## Birefringence and bulk modulus of crystals that contain lithium

We start with a table of 10 crystals that contain lithium. Its columns show the birefringence and bulk modulus, each calculated with VASP at the PBEsol level.

| crystal | birefringence, extraordinary less ordinary index | bulk modulus (GPa) |
|---|---|---|
| Li2MoGeO6 (R-3) | -0.0048 | 162.13 |
| LiNbO3 (R3c) | -0.0364 | 116.33 |
| LiAlO2 (P4_12_12) | -0.0204 | 97.33 |
| Li8SO3 (Pm-3m) | 0.0000 | 66.80 |
| LiCdF3 (cubic perovskite) | 0.0000 | 64.35 |
| NaLiS (P6_3/mmc) | 0.1144 | 33.87 |
| K4Li4SeS3 (I4mm) | -0.0376 | 29.08 |
| NaLiH2 (P4/mmm) | -0.0139 | 28.99 |
| K4Li4TeS3 (I4mm) | -0.0415 | 26.04 |
| Li3TaS4 (P-43m) | 0.0000 | 11.51 |

If you compare the bulk modulus with the birefringence, you will not find any clear pattern here. The highest bulk modulus in this table is that of Li2MoGeO6, 162.13 GPa, while the lowest is that of Li3TaS4, 11.51 GPa.